Mean nearest-neighbour distance and density of crystals of space group R3m that contain selenium

For each of 9 crystals of space group R3m that contain selenium, the mean nearest-neighbour distance and density were calculated using LDA as implemented in CP2K 2026.2, and the results are collected in the following table.

| crystal | mean nearest-neighbour distance (Å) | density (g/cm³) |
|---|---|---|
| Pb2SeS | 2.93 | 8.471 |
| Tl3AsSe3 | 2.70 | 8.170 |
| BiAsTeSe2 | 2.83 | 7.220 |
| SnBiSbSe4 | 2.82 | 7.161 |
| CuBiSe2 | 2.50 | 7.033 |
| CdHgSeS | 2.54 | 6.737 |
| CdSnSeS | 2.78 | 6.285 |
| Zn6CdTe4Se3 | 2.52 | 5.773 |
| Mg3Cd2Se2S3 | 2.48 | 3.737 |

- There is a broad tendency for the mean nearest-neighbour distance to increase with the density: entries with a higher density mostly show a larger mean nearest-neighbour distance.
- Tl3AsSe3 and SnBiSbSe4 depart from this trend: Tl3AsSe3 has the higher density (8.170 g/cm³ against 7.161 g/cm³), yet its mean nearest-neighbour distance is smaller (2.70 Å against 2.82 Å).
- A comparison of CuBiSe2 with CdSnSeS gives a further counter-example. Despite its higher density (7.033 g/cm³, against 6.285 g/cm³ for CdSnSeS), CuBiSe2 shows a mean nearest-neighbour distance of 2.50 Å, which is smaller than the value of 2.78 Å obtained for CdSnSeS.
- Averaged over the 4 crystals that contain cadmium, the density is 5.633 g/cm³. For the other crystals the average is 7.611 g/cm³.